Listed below are 7 films with (100) faces with their minimum direct gap, electron affinity and ionisation energy. All values were calculated with PBE in GPAW. The calculations were done on structures that had previously been relaxed with r2SCAN.

```
crystal        crystal structure             film  minimum direct gap (eV)  electron affinity (eV)  ionisation energy (eV)
ZnCd2Te3(100)               Imm2            4.5 Å                    2.302                   3.013                     5.3
AlInP2(100)               Pmn2_1            8.0 Å                    2.134                   3.587                     5.6
HfSnO4(100)                 C2/m           15.8 Å                    2.010                   4.066                     5.8
MgSb2O6(100)            P4_2/mnm            7.0 Å                    1.912                   6.211                     8.1
Si2Ge(100)                  Imm2  7.8 Å, H-capped                    1.284                   3.251                     4.5
CdHgS2(100)               Pca2_1           10.8 Å                    1.157                   4.628                     5.8
SrBiIO2(100)                Cmcm            8.8 Å                    0.890                   4.540                     5.4
```

A tendency can be seen for the electron affinity to be larger where the ionisation energy is higher. This does not hold for ZnCd2Te3(100) and Si2Ge(100). The ionisation energy of ZnCd2Te3(100) is higher (5.3 eV against 4.5 eV), but its electron affinity is smaller, at 3.013 eV against 3.251 eV. For ZnCd2Te3(100) and SrBiIO2(100), the ionisation energy is nearly the same, 5.3 eV against 5.4 eV. Their electron affinities, however, are clearly different, 3.013 eV against 4.540 eV.